**Point defects in crystals that contain nitrogen: computed maximum gap near the Fermi level, change in volume per atom and distance to the site's neighbours**

The maximum gap near the Fermi level, change in volume per atom and distance to the site's neighbours given below were computed for 9 point defects in crystals that contain nitrogen at the r2SCAN level, with the unnamed code used for all runs.

<table>
<tr><th>crystal</th><th>crystal structure</th><th>defect</th><th>max. gap near the Fermi level (eV)</th><th>change in volume (%)</th><th>mean distance to neighbours (Å)</th></tr>
<tr><td>CuCSN</td><td>R3m</td><td>B-doped, cell of 52 atoms</td><td>2.33</td><td>−0.2</td><td>1.2611</td></tr>
<tr><td>CuPN2</td><td>I-42d</td><td>Ga-doped, cell of 32 atoms</td><td>2.24</td><td>2.4</td><td>1.8903</td></tr>
<tr><td>AlN</td><td>wurtzite</td><td>Ga-doped, cell of 72 atoms</td><td>4.79</td><td>0.3</td><td>1.9416</td></tr>
<tr><td>InAlN2</td><td>Cm</td><td>C-doped, cell of 32 atoms</td><td>1.03</td><td>0.8</td><td>2.0811</td></tr>
<tr><td>AlGa5N6</td><td>P3m1</td><td>Cd-doped, cell of 48 atoms</td><td>2.16</td><td>1.5</td><td>2.1476</td></tr>
<tr><td>MgGeN2</td><td>R-3m</td><td>C-doped, cell of 28 atoms</td><td>2.02</td><td>1.3</td><td>2.1535</td></tr>
<tr><td>Ta3N5</td><td>Cmcm</td><td>8.33% Sn</td><td>1.83</td><td>1.0</td><td>2.1607</td></tr>
<tr><td>YSc4InN6</td><td>Cm</td><td>Ti-doped, cell of 24 atoms</td><td>0.90</td><td>−1.6</td><td>2.1972</td></tr>
<tr><td>GaN</td><td>zinc blende</td><td>Sb-doped, cell of 32 atoms</td><td>1.40</td><td>3.6</td><td>2.2085</td></tr>
</table>

Where a crystal has a larger maximum gap near the Fermi level than another, its distance to the site's neighbours is in most cases smaller. A counterexample is given by C-doped MgGeN2 and C-doped InAlN2. Although C-doped MgGeN2 has the larger maximum gap near the Fermi level (2.02 eV against 1.03 eV), a larger distance to the site's neighbours is obtained for it (2.1535 Å against 2.0811 Å). The largest maximum gap near the Fermi level in the table is found for Ga-doped AlN (4.79 eV), and the smallest maximum gap near the Fermi level for Ti-doped YSc4InN6 (0.90 eV).